Calculated Fermi velocity and density of states near the Fermi level for crystals that contain germanium

Using VASP with revTPSS, we computed the Fermi velocity and density of states near the Fermi level of 10 crystals that contain germanium. The table gives the values. We did not relax the structures again. They had been relaxed earlier with PBE.

```
crystal    structure  mean Fermi velocity (×10⁵ m/s)  DOS within 0.2 eV of the Fermi level (states/eV per atom)
Mn3Ge     Cu3Au type                           1.814                                                        1.2
Rh3Ge     Cu3Au type                           2.379                                                        1.2
V2GeSn          P3m1                           3.102                                                        1.1
TiGe        P6_3/mmc                           3.239                                                        0.3
IrRuSiGe        P4mm                           4.828                                                        0.5
TaGe2B           R3m                           5.293                                                        0.8
NbTlGeC          R3m                           5.821                                                        0.4
NbGaGeC          R3m                           6.263                                                        0.4
NbGe2B           R3m                           6.580                                                        0.3
Cu3Ge     Cu3Au type                           9.686                                                        0.3
```

Taking only the 3 crystals that contain niobium gave a mean density of states near the Fermi level of 0.4 states/eV per atom. The other crystals averaged 0.8 states/eV per atom. As a tendency, a higher density of states near the Fermi level went with a lower Fermi velocity in this table. NbTlGeC and TiGe went against the tendency. The density of states near the Fermi level was higher for NbTlGeC (0.4 states/eV per atom) than for TiGe (0.3 states/eV per atom), while the Fermi velocity of NbTlGeC (5.821 ×10⁵ m/s) was higher than that of TiGe (3.239 ×10⁵ m/s).